### Table of longitudinal speed of sound, estimated Vickers hardness and Poisson's ratio for crystals of two elements

VASP calculations with AM05 supplied the longitudinal speed of sound, estimated Vickers hardness and Poisson's ratio of the 13 crystals of two elements tabulated below.

```
crystal	structure	longitudinal speed of sound (km/s)	estimated Vickers hardness (GPa)	Poisson's ratio
SiC	zinc blende	12.057	28	0.1727
Si3Ge5	P-43m	5.933	8	0.2117
SiGe7	P-43m	5.254	7	0.2121
Si7Ge	P-43m	7.894	9	0.2242
GaAs	zinc blende	4.872	7	0.2338
GaP	wurtzite	6.083	8	0.2358
SnC	zinc blende	6.106	13	0.2377
GaSb	zinc blende	4.029	5	0.2390
GeSn	zinc blende	4.098	5	0.2459
AlN	wurtzite	10.530	18	0.2517
AlN	zinc blende	10.535	18	0.2520
GaN	wurtzite	7.360	17	0.2545
GaN	zinc blende	7.342	16	0.2569
```

Crystals with a higher estimated Vickers hardness tend to have a higher longitudinal speed of sound as well. Against the trend, GaN (zinc blende) combines a higher estimated Vickers hardness than Si7Ge (16 GPa versus 9 GPa) with a lower longitudinal speed of sound (7.342 km/s versus 7.894 km/s). A mean estimated Vickers hardness of 17 GPa holds for the 4 crystals that contain nitrogen. For the remaining crystals it is 10 GPa.